For this sheet I ran PBE calculations in VASP on 7 crystals that contain carbon. The table gives the resulting density of states near the Fermi level and mean nearest-neighbour distance.

\begin{tabular}{lrr}
\hline
crystal & DOS within 0.2 eV of the Fermi level (states/eV per atom) & mean nearest-neighbour distance (Å) \\
\hline
ZrVWC2 (R3m) & 0.342 & 2.1410 \\
Nb4CN2 (I4/mmm) & 0.473 & 2.1531 \\
Ti2WMoC4 (C2/m) & 0.337 & 2.1658 \\
NbW3C4 (Imm2) & 0.392 & 2.2043 \\
SiPb2C (Pmm2) & 0.327 & 2.2490 \\
ZrHf3CN3 (Amm2) & 0.279 & 2.2688 \\
Hf3TaC4 (P4/mmm) & 0.184 & 2.2716 \\
\hline
\end{tabular}

I find the highest density of states near the Fermi level for Nb4CN2 (0.473 states/eV per atom) and the lowest for Hf3TaC4 (0.184 states/eV per atom). Crystals with a higher density of states near the Fermi level mostly have a smaller mean nearest-neighbour distance. Not every pair follows this. For Nb4CN2 the density of states near the Fermi level is 0.473 states/eV per atom and for ZrVWC2 it is 0.342 states/eV per atom, so Nb4CN2 has the higher density of states near the Fermi level, yet the mean nearest-neighbour distance of Nb4CN2, 2.1531 Å, is larger than that of ZrVWC2, 2.1410 Å.